Computed band gaps for crystals that contain phosphorus

Runs in SIESTA with PBEsol+D3(BJ) gave the band gaps of the 8 crystals that contain phosphorus listed in the table. The calculations started from structures already relaxed with PBEsol. The mean atomic mass was added from the formula and did not come from the calculations.

```
crystal     structure  mean atomic mass (u)  band gap (eV)
Al3InAs2P2       Pmm2                    51           1.05
Al2SbP          P-4m2                    52           0.50
Ga2AsP            R3m                    61           1.12
Ga4SbAs2P3         Cm                    64           0.20
Ga3As2P        Pmn2_1                    65           0.96
Ga3SbAsP         Imm2                    73           0.32
In6SbP5            Cm                    80           0.00
In5As2P3          R3m                    82           0.15
```

Crystals with a larger band gap mostly had a lower mean atomic mass. Against this tendency, the mean atomic mass of Ga2AsP (61 u) was higher than that of Al3InAs2P2 (51 u), even though Ga2AsP had the larger band gap (1.12 eV against 1.05 eV). At the top of the range for band gap stood Ga2AsP with 1.12 eV, and at the bottom stood In6SbP5 with 0.00 eV. PBEsol+D3(BJ) usually underestimates band gaps compared with measurement.